**Data set of crystals with the rock-salt structure that contain bromine with lattice parameter a, minimum direct gap and density**

Listed below are the lattice parameter a, minimum direct gap and density of 6 crystals with the rock-salt structure that contain bromine, as calculated with SCAN in VASP.

| crystal | a (Å) | minimum direct gap (eV) | density (g/cm³) |
|---|---|---|---|
| LiBr | 5.4473 | 6.00 | 3.57 |
| AgBr | 5.7614 | 3.14 | 6.52 |
| NaBr | 5.8998 | 5.04 | 3.33 |
| KBr | 6.5771 | 5.06 | 2.78 |
| RbBr | 6.8908 | 4.87 | 3.36 |
| CsBr | 7.2846 | 4.86 | 3.66 |

At the top end of the minimum direct gap range stands LiBr with 6.00 eV. The bottom end is AgBr with 3.14 eV. As a tendency, density drops as minimum direct gap grows. Entries with a larger minimum direct gap generally show a lower density. One exception is LiBr: its minimum direct gap is larger than that of NaBr (6.00 eV against 5.04 eV), yet its density is higher, at 3.57 g/cm³ against 3.33 g/cm³. Along LiBr 6.00 eV, NaBr 5.04 eV, KBr 5.06 eV, RbBr 4.87 eV, CsBr 4.86 eV, where one element moves down its group of the periodic table, the minimum direct gap follows no single direction.